Calculated minimum optical phonon frequency, maximum zone-centre phonon frequency without LO shift, longitudinal speed of sound and Young's modulus for a set of crystals of space group Cmm2

MACE 0.3.16 calculations with MACE-MPA-0 give the minimum optical phonon frequency, maximum zone-centre phonon frequency without LO shift, longitudinal speed of sound and Young's modulus of the 14 crystals of space group Cmm2 listed here.

| crystal | min. optical phonon at Γ (cm⁻¹) | max. phonon at Γ, no LO shift (cm⁻¹) | longitudinal speed of sound (km/s) | Young's modulus (GPa) |
|---|---|---|---|---|
| Mg2Sb3AsO12 | 107.25 | 763.59 | 7.270 | 246.2 |
| Hf2GeSnO8 | 104.57 | 756.45 | 6.379 | 249.1 |
| Zr2GeSnO8 | 90.29 | 735.57 | 7.261 | 227.1 |
| Hf2VMoO8 | 80.43 | 725.19 | 6.435 | 210.1 |
| TiTaMo2 | 76.97 | 211.37 | 5.247 | 180.4 |
| Ni3Pt5 | 74.45 | 211.56 | 4.367 | 188.5 |
| HfTiNb2O8 | 74.43 | 607.82 | 6.884 | 196.6 |
| Ti2GeSnO8 | 65.50 | 760.58 | 7.824 | 255.0 |
| LuHf2NbO8 | 52.92 | 758.59 | 6.175 | 231.5 |
| ZrTi2Pb3O9 | 52.23 | 764.66 | 3.968 | 85.5 |
| SrCaZn5Ni5 | 49.04 | 241.83 | 4.549 | 103.5 |
| Al7CoCu4Ir4 | 46.45 | 454.58 | 5.272 | 183.5 |
| Zr2HfSiO8 | 44.37 | 775.85 | 7.479 | 263.7 |
| TaAu3Te2S2 | 15.25 | 325.46 | 2.027 | 24.9 |

Where the longitudinal speed of sound is higher, the Young's modulus is usually higher too. An exception is Zr2GeSnO8: its longitudinal speed of sound is higher than that of Hf2GeSnO8 (7.261 km/s against 6.379 km/s), yet its Young's modulus is lower (227.1 GPa against 249.1 GPa). Likewise, the higher longitudinal speed of sound of HfTiNb2O8 relative to LuHf2NbO8 (6.884 km/s vs. 6.175 km/s) coincides with a lower Young's modulus (196.6 GPa vs. 231.5 GPa). In the series Ti2GeSnO8 7.824 km/s, Zr2GeSnO8 7.261 km/s, Hf2GeSnO8 6.379 km/s, the longitudinal speed of sound decreases steadily.